Crystals with the Heusler structure that contain iron: lattice parameter a, density and band gap

This table gives lattice parameter a, density and band gap for 6 crystals with the Heusler structure that contain iron. Calculations done in VASP 6.6.1 at the SCAN level.

| crystal | a (Å) | density (g/cm³) | band gap (eV) |
|---|---|---|---|
| VGaFe2 | 5.64 | 8.58 | 0.17 |
| VAlFe2 | 5.64 | 7.02 | 0.29 |
| NbGaFe2 | 5.88 | 8.98 | 0.60 |
| MnFe2Si | 5.52 | 7.68 | 0.00 |
| AlFe2Si | 5.54 | 6.53 | 0.00 |
| VFe2Si | 5.57 | 7.33 | 0.00 |

Largest value of lattice parameter a is for NbGaFe2 (5.88 Å). Smallest is for MnFe2Si (5.52 Å). Most crystals here follow one pattern. The larger the band gap, the larger the lattice parameter a. A few break it. Split the table. The 3 crystals that contain silicon have a mean lattice parameter a of 5.54 Å. The remaining ones have 5.72 Å.